Titanium vacancies, defect formation energy and density of states near the Fermi level

The table gives defect formation energy and density of states near the Fermi level for 9 titanium vacancies, calculated with r2SCAN in the unnamed code.

```
crystal   crystal structure                                                               defect  defect formation energy (eV)  DOS within 0.4 eV of the Fermi level (states/eV per atom)
HfTi7Si8                 Pm                           Ti vacancy (site 6 of 7), cell of 31 atoms                           3.5                                                        0.4
Hf4TiC5                R-3m                                         Ti vacancy, cell of 39 atoms                           9.6                                                        0.2
LuTiSi               P4/nmm                                         Ti vacancy, cell of 23 atoms                           2.7                                                        0.9
HfTi4N4                I4/m                                         Ti vacancy, cell of 35 atoms                           3.2                                                        0.4
TiTaSi2               P-6m2                                         Ti vacancy, cell of 35 atoms                           3.0                                                        0.5
Zr3Ti4N7               C2/m                           Ti vacancy (site 2 of 2), cell of 41 atoms                           2.7                                                        0.4
Ti5Ge3             P6_3/mcm                           Ti vacancy (8-fold site), cell of 31 atoms                           1.2                                                        0.7
TiC                    R-3m  Ti vacancy, +3% biaxial strain in the (111) plane, cell of 31 atoms                           7.1                                                        0.2
Ti                      fcc                                         Ti vacancy, cell of 35 atoms                           2.3                                                        1.5
```

Of all entries, the Ti vacancy in Hf4TiC5 has the highest defect formation energy (9.6 eV) and the Ti vacancy in Ti5Ge3 the lowest (1.2 eV). Defect formation energy and density of states near the Fermi level tend to move in opposite directions in this table. The tendency fails for the Ti vacancy in TiTaSi2 and the Ti vacancy in Zr3Ti4N7: defect formation energy 3.0 eV against 2.7 eV, density of states near the Fermi level 0.5 states/eV per atom against 0.4 states/eV per atom. The crystal with the higher defect formation energy, the Ti vacancy in TiTaSi2, has the higher density of states near the Fermi level. The defect formation energy averages 5.4 eV among the 3 crystals that contain hafnium and 3.2 eV among the rest. Energies are given for neutral defects, with the pure elements as the source and sink of atoms.